Calculated outward shift of the neighbours and maximum shift of a host atom of 18 point defects in crystals that contain phosphorus. Method r2SCAN, program VASP.

```
crystal	crystal structure	defect	mean outward shift of neighbours (Å)	max. shift of a host atom (Å)
BaCd2P2	P-3m1	Cd-on-P antisite, cell of 30 atoms	0.098	0.120
Sr3P4	Fdd2	P vacancy (7-fold site), cell of 27 atoms	-0.084	0.233
Al2Ga4As3P3	Pm	Ga-on-Al antisite (site 2 of 2), cell of 24 atoms	0.002	0.008
AlInAsP	R3m	Al-on-As antisite (next to 3 Al and 1 In), cell of 32 atoms	0.067	0.104
Cs3P2Cl9	P-3m1	Cs vacancy (site 2 of 2), cell of 27 atoms	-0.048	0.172
Al2In3As3P2	R3m	Al-on-P antisite (site 2 of 2), cell of 30 atoms	0.081	0.200
Al3In3Sb4P2	P3m1	Al-on-In antisite (site 1 of 3), cell of 36 atoms	-0.145	0.164
AlBP2	P3m1	B-on-Al antisite (site 1 of 3), cell of 48 atoms	-0.247	0.396
Al6As5P	Pm	As-on-Al antisite (site 5 of 6), cell of 24 atoms	0.122	0.146
Ba2TlPCl2	P-6m2	Cl-on-P antisite, cell of 24 atoms	0.165	0.660
AlIn3SbP3	R3m	P-on-Al antisite, cell of 32 atoms	0.023	0.231
Nb2AsP	Cm	Nb vacancy (site 4 of 4), cell of 23 atoms	-0.022	0.107
Al2AsP	P3m1	Al vacancy (site 5 of 6), cell of 47 atoms	0.082	0.285
In4AsP3	P-43m	In-on-As antisite, cell of 32 atoms	0.126	0.126
KNiPS4	P4_2/mnm	Ni vacancy (site 2 of 2), cell of 27 atoms	0.227	0.230
AlGa3AsP3	P3m1	Ga vacancy (next to 3 As and 1 P), cell of 31 atoms	-0.106	0.164
BPO4	I-4	P-on-B antisite, cell of 30 atoms	0.125	0.676
Mg3P2	P-3m1	Mg vacancy (6-fold site), cell of 29 atoms	0.130	0.222
```

Of all entries, the P-on-B antisite in BPO4 has the largest maximum shift of a host atom and the Ga-on-Al antisite in Al2Ga4As3P3 the smallest maximum shift of a host atom, with 0.676 Å and 0.008 Å. Here, knowing outward shift of the neighbours says little about maximum shift of a host atom. Similar outward shift of the neighbours, different maximum shift of a host atom: the In-on-As antisite in In4AsP3 has 0.126 Å and 0.126 Å, the P-on-B antisite in BPO4 has 0.125 Å and 0.676 Å. The 8 crystals that contain arsenic have a mean maximum shift of a host atom of 0.142 Å, the others 0.310 Å.